## Calculated lattice parameter c and elastic constant C13 for crystals of space group P4/nmm

Each row is one of 7 crystals of space group P4/nmm. The columns hold the lattice parameter c and elastic constant C13. We calculated them in GPAW with r2SCAN.

```
crystal  c (Å)  C13 (GPa)
CsLiBr2   9.96          5
CsLiCl2   9.46          6
KNaSe     7.25         13
NaTiAs    7.18         34
NaCuSe    6.84         31
NaCuS     6.62         37
NaAgSe    6.55         32
```

In most cases a higher elastic constant C13 goes with a smaller lattice parameter c. The tendency does not always hold. For NaTiAs the elastic constant C13 is 34 GPa, for NaCuSe it is 31 GPa. The lattice parameter c of NaTiAs is 7.18 Å, which is larger than the 6.84 Å of NaCuSe. The highest elastic constant C13 belongs to NaCuS (37 GPa). The lowest elastic constant C13 belongs to CsLiBr2 (5 GPa).